The table lists the minimum direct gap, effective hole mass and effective electron mass of 11 crystals of three elements, calculated with r2SCAN+D3(BJ) in VASP 6.6.1. Structural relaxation was done separately, with PBE+D3(BJ).

| crystal | minimum direct gap (eV) | hole mass (mₑ) | electron mass (mₑ) |
|---|---|---|---|
| GaIn3Se4 (P3m1) | 0.7 | 0.209 | 0.112 |
| Ga2TeSe (P3m1) | 0.7 | 0.190 | 0.114 |
| GaInSe2 (P-3m1) | 0.9 | 0.221 | 0.116 |
| Sn4Se5S3 (Pm) | 1.1 | 0.726 | 0.306 |
| MgSn3O4 (P4mm) | 2.1 | 0.973 | 0.430 |
| Cd2PbI6 (R3m) | 2.7 | 1.251 | 0.454 |
| ZnSn3O4 (Pmm2) | 1.9 | 0.628 | 0.467 |
| Hg2PbI6 (R3m) | 1.6 | 0.899 | 0.497 |
| ZnSn3O4 (P4mm) | 1.9 | 0.856 | 0.500 |
| BiSbI6 (R3) | 2.4 | 1.386 | 0.540 |
| CdSn3O4 (P4mm) | 1.4 | 0.918 | 0.928 |

The effective electron mass tends to be larger where the effective hole mass is larger. MgSn3O4 and ZnSn3O4 (P4mm) go against this. MgSn3O4 has the larger effective hole mass (0.973 mₑ against 0.856 mₑ), yet its effective electron mass is smaller: 0.430 mₑ against 0.500 mₑ. Cd2PbI6 and Hg2PbI6 also depart from the tendency: the effective hole mass of Cd2PbI6, 1.251 mₑ, is larger than that of Hg2PbI6, 0.899 mₑ, but the effective electron mass of Cd2PbI6, 0.454 mₑ, is smaller than that of Hg2PbI6, 0.497 mₑ. For the 3 crystals that contain gallium, the effective electron mass averages 0.114 mₑ. For the remaining crystals it averages 0.515 mₑ. The effective electron mass is largest for CdSn3O4 (0.928 mₑ) and smallest for GaIn3Se4 (0.112 mₑ).